### Computed band gap, effective hole mass, density and mean nearest-neighbour distance of crystals that contain magnesium

The table lists the band gap, effective hole mass, density and mean nearest-neighbour distance of 17 crystals that contain magnesium, which we calculate with r2SCAN in VASP 6.6.1.

| crystal | structure | band gap (eV) | hole mass (mₑ) | density (g/cm³) | mean nearest-neighbour distance (Å) |
|---|---|---|---|---|---|
| Mg5SeS4 | Imm2 | 3.617 | 0.84 | 2.3 | 2.4584 |
| MgCl2 | rutile | 5.568 | 1.48 | 2.4 | 2.4824 |
| Li2MgSnS4 | Pc | 3.085 | 0.84 | 2.7 | 2.4115 |
| Mg3CdSe2S2 | Cm | 2.814 | 0.63 | 3.4 | 2.4893 |
| Li2MgSnSe3S | Pc | 2.505 | 0.67 | 3.5 | 2.4654 |
| Cs3Mg3Br5Cl4 | P-1 | 4.919 | 1.37 | 3.7 | 2.7937 |
| Mg3Zn3Se4S2 | P-4m2 | 2.561 | 0.53 | 3.9 | 2.4389 |
| Mg4Te2SeS | C2/m | 0.957 | 0.34 | 4.3 | 2.7578 |
| Mg3Zn5Se8 | Pm | 2.324 | 0.41 | 4.5 | 2.4755 |
| Mg2Cd6Se5S3 | Cm | 1.479 | 0.42 | 4.7 | 2.5556 |
| Mg3Zn4CdO8 | Pm | 1.942 | 0.92 | 4.8 | 1.9763 |
| MgZnCdO3 | P1 | 1.510 | 0.85 | 5.2 | 1.9966 |
| MgZn4Hg3S8 | R3m | 1.250 | 0.36 | 5.3 | 2.3785 |
| MgIn4CdSe8 | F-43m | 1.056 | 0.88 | 5.5 | 2.6637 |
| MgCdHgTe3 | Imm2 | 1.009 | 0.23 | 5.7 | 2.8176 |
| Mg2Hg3Te4Se | Imm2 | 0.503 | 0.14 | 6.1 | 2.7528 |
| MgSnPbTe3 | P3m1 | 0.297 | 0.17 | 6.5 | 3.1046 |

Crystals with a larger band gap mostly have a lower density. MgZnCdO3 and Mg4Te2SeS run against this tendency: MgZnCdO3 has the larger band gap of the two (1.510 eV against 0.957 eV), yet its density, 5.2 g/cm³, is higher than that of Mg4Te2SeS, 4.3 g/cm³. Splitting the table, we find a mean band gap of 0.692 eV for the 4 crystals that contain tellurium and of 2.664 eV for all others.